**Maximum gap near the Fermi level and maximum atomic spin moment of point defects in crystals that contain gallium**

Below are 8 point defects in crystals that contain gallium. For each, maximum gap near the Fermi level and maximum atomic spin moment were calculated with HSE06+D3(BJ), using VASP 6.6.1. These calculations start from structures relaxed with another method, PBEsol.

```
crystal      crystal structure                                                      defect  max. gap near the Fermi level (eV)  max. spin moment of an atom (μB)
Al3GaO6                     R3                                  Pb-doped, cell of 40 atoms                                 2.5                               0.3
AlGaInP3                  P3m1                                  Si-doped, cell of 36 atoms                                 1.6                               0.1
Ga2SeS                       –  Ga vacancy (next to 1 Ga and 3 S), sheet, cell of 35 atoms                                 1.7                               0.1
GaSe                         –                           Sn-doped, sheet, cell of 36 atoms                                 1.9                               0.2
GaInN2                    P3m1                  In vacancy (site 1 of 2), cell of 31 atoms                                 0.7                               0.5
Ga2In2TeSe3                  –                                             8.33% As, sheet                                 1.6                               0.2
GaIn3N4                   P3m1                   N vacancy (site 3 of 4), cell of 31 atoms                                 1.2                               0.1
GaAlAs2                    R3m                                Al vacancy, cell of 27 atoms                                 1.0                               0.2
```

The maximum gap near the Fermi level is largest for Pb-doped Al3GaO6 (2.5 eV) and smallest for the In vacancy in GaInN2 (0.7 eV). Here the maximum atomic spin moment says little about the maximum gap near the Fermi level. No clear trend is seen.